Here we collect calculated values of the distance to the site's neighbours and change in volume per atom for 7 point defects in crystals that contain bismuth. Every value comes from r2SCAN+D4 calculations run in VASP.

| crystal | crystal structure | defect | mean distance to neighbours (Å) | change in volume (%) |
|---|---|---|---|---|
| Ba2Ag2BiP | P-6m2 | 25% Cs | 3.94 | 5.3 |
| Bi2Te2Se | P2/m | 12.5% I | 3.36 | 1.5 |
| Bi2Se3 | R-3m | 16.7% Cl | 3.17 | 1.8 |
| Bi2Sb2Te5Se | Cm | Br-doped, cell of 30 atoms | 3.11 | -0.3 |
| BiSbTe2Se | R3m | 25% As | 2.99 | -2.2 |
| Bi3Se4 | R-3m | 25% S | 2.98 | -2.9 |
| Li3Bi | Fm-3m | S-doped, cell of 32 atoms | 2.71 | -2.3 |

Of the crystals listed, Ba2Ag2BiP with 25% Cs has the largest change in volume per atom (5.3 %) and Bi3Se4 with 25% S the smallest (-2.9 %). As a general trend, a crystal with a larger change in volume per atom tends to have a larger distance to the site's neighbours too. One case running against this is Bi2Se3 with 16.7% Cl, whose change in volume per atom (1.8 %) exceeds that of Bi2Te2Se with 12.5% I (1.5 %) while its distance to the site's neighbours (3.17 Å) is smaller than that of Bi2Te2Se with 12.5% I (3.36 Å).